In this experiment the elastic constant C12 and elastic constant C44 of 13 crystals of space group R3m were computed with LDA, and SIESTA 5.4.2 was used for all runs. The table collects the results.

| crystal | C12 (GPa) | C44 (GPa) |
|---|---|---|
| GeSb2Te2S2 | 32.1 | 41.4 |
| MgPbTeSe | 34.2 | 38.5 |
| Si6SnPb | 48.1 | 36.7 |
| GaInP2 | 46.4 | 36.7 |
| Bi3Sb5 | 30.4 | 25.5 |
| MgHgS2 | 57.7 | 13.2 |
| Hf2BrN2Cl | 95.4 | 11.3 |
| Ga4TeSe2S | 25.9 | 11.1 |
| Zn2SbBr | 49.6 | 9.9 |
| Zn2AsBr | 54.0 | 9.2 |
| Zn2BiBr | 44.8 | 8.4 |
| Zn2PBr | 52.5 | 7.8 |
| SiPbBiSb | 27.0 | 6.4 |

The elastic constant C12 and the elastic constant C44 show no clear relation in this table. No crystal here exceeds Hf2BrN2Cl in elastic constant C12, which reaches 95.4 GPa, and none falls below Ga4TeSe2S, which comes to 25.9 GPa. The 5 crystals that contain bromine have a mean elastic constant C12 of 59.3 GPa, the others one of 37.7 GPa.